The table that follows reports the formation energy, mean nearest-neighbour distance and net spin moment per atom of 11 crystals that contain oxygen, each calculated with PBEsol in VASP.

\begin{tabular}{lrrrr}
\hline
crystal & structure & formation energy (eV/atom) & mean nearest-neighbour distance (Å) & net moment per atom (μB) \\
\hline
Gd2TiAlO6 & Fm-3m & -3.2661 & 2.0253 & 1.30 \\
KScCo2O6 & P4/mmm & -1.5377 & 1.9716 & 0.27 \\
MgCuW2O8 & P2 & -2.0683 & 1.8825 & 0.08 \\
CuRh2O4 & spinel & -0.7614 & 2.0066 & 0.10 \\
Co2TeO & P3m1 & -0.2850 & 2.0075 & 0.65 \\
SrMnSeO6 & P312 & -1.7500 & 1.9014 & 0.33 \\
TaVO4 & I4\_1md & -2.6959 & 1.9703 & 0.33 \\
NdInSO & P4/nmm & -1.8717 & 2.6234 & 0.70 \\
Hf2NbVO8 & Pmm2 & -3.0259 & 2.0079 & 0.16 \\
YTiO3 & R-3c & -3.2792 & 2.0421 & 0.19 \\
LaFe3B4O12 & R32 & -2.1470 & 1.5188 & 0.75 \\
\hline
\end{tabular}

Within this table, the net spin moment per atom and the mean nearest-neighbour distance show no clear relation to each other. The net spin moment per atom ranges from 0.08 μB for MgCuW2O8 up to 1.30 μB for Gd2TiAlO6.